**Status of the maximum zone-centre phonon frequency without LO shift and longitudinal speed of sound calculations for crystals that contain yttrium**

This report covers 15 crystals that contain yttrium. For each of them I calculated the maximum zone-centre phonon frequency without LO shift and longitudinal speed of sound with PET-OMat-S in UPET, and the table gives the values.

\begin{tabular}{lrrr}
\hline
crystal & structure & max. phonon at Γ, no LO shift (cm⁻¹) & longitudinal speed of sound (km/s) \\
\hline
YNbO4 & Cmmm & 758 & 7.2 \\
YAl2InN4 & Pm & 738 & 6.8 \\
Y3Sc4AlN8 & Pm & 651 & 8.1 \\
Y3VO6 & P-62m & 630 & 6.0 \\
YPt4B & P6/mmm & 627 & 4.2 \\
Y2AlInN4 & P-4m2 & 602 & 5.9 \\
YPd4B & P6/mmm & 587 & 4.8 \\
CaYFe2O5 & P4/mmm & 585 & 6.3 \\
YIn3C3 & P6\_3/mmc & 550 & 5.4 \\
YIn2N3 & P-3m1 & 538 & 6.1 \\
Ba4Y2ScAlSe10 & Cm & 387 & 3.2 \\
Y2ZnP2Br2 & R3m & 371 & 3.6 \\
Y4AlGaSb6 & Pm & 302 & 2.7 \\
YGa3 & Cu3Au type & 193 & 4.1 \\
YHg & CsCl type & 90 & 3.2 \\
\hline
\end{tabular}

On the whole, a higher maximum zone-centre phonon frequency without LO shift is mostly found in the crystals whose longitudinal speed of sound is higher. The trend fails for YIn2N3 and YPt4B. YIn2N3 leads in longitudinal speed of sound, 6.1 km/s to 4.2 km/s, and yet its maximum zone-centre phonon frequency without LO shift of 538 cm⁻¹ is lower than the 627 cm⁻¹ of YPt4B.

I also found YGa3 and Ba4Y2ScAlSe10 to go against the trend. The longitudinal speed of sound of YGa3 is higher, at 4.1 km/s compared with 3.2 km/s for Ba4Y2ScAlSe10, but its maximum zone-centre phonon frequency without LO shift is lower, at 193 cm⁻¹ against 387 cm⁻¹. Of the crystals in the table, YNbO4 has the highest maximum zone-centre phonon frequency without LO shift (758 cm⁻¹) and YHg the lowest maximum zone-centre phonon frequency without LO shift (90 cm⁻¹).